### Films with (11-20) faces: minimum direct gap and surface energy

Listed below are 17 films with (11-20) faces together with their minimum direct gap and surface energy, as obtained from calculations with PBEsol in ABINIT.

```
crystal           crystal structure    film  minimum direct gap (eV)  surface energy (J/m²)
LiAlS2(11-20)                  P3m1   9.4 Å                    2.474                   0.34
TiSiC2(11-20)                   R3m   7.9 Å                    0.810                   2.13
Li4PCl(11-20)                  R-3m   8.4 Å                    1.361                   0.42
ZrSiC2(11-20)                   R3m   9.9 Å                    0.874                   1.32
Ga5As2P3(11-20)                 R3m   7.8 Å                    1.518                   0.77
AlBP2(11-20)                    R3m   3.5 Å                    1.562                   0.65
Al2AsP(11-20)                   R3m   7.9 Å                    1.486                   0.87
Al2O3(11-20)                    R-3   4.8 Å                    3.552                   1.68
K4HgP2(11-20)                  R-3m  14.0 Å                    0.558                   0.31
InAlN2(11-20)                  P3m1   6.6 Å                    0.980                   1.51
AlB2Sb2As(11-20)               P3m1   3.8 Å                    1.208                   0.81
Al2GaP3(11-20)                 P3m1   5.8 Å                    0.507                   1.02
GaInSb2(11-20)                 P3m1   4.4 Å                    1.261                   0.38
GeS(11-20)                      R3m  11.3 Å                    0.839                   0.31
LiAlO2(11-20)                  R-3m   5.6 Å                    3.467                   2.14
In2CS(11-20)                   P3m1   3.8 Å                    1.532                   0.71
AlP(11-20)                 wurtzite   9.6 Å                    1.826                   0.91
```

- Knowledge of the minimum direct gap of a crystal in this table gives little indication of its surface energy.
- Among the entries, Al2O3(11-20) has the largest minimum direct gap, at 3.552 eV, and Al2GaP3(11-20) has the smallest minimum direct gap, at 0.507 eV.
- The 3 crystals that contain lithium have a mean minimum direct gap of 2.434 eV, compared with 1.322 eV for the remaining ones.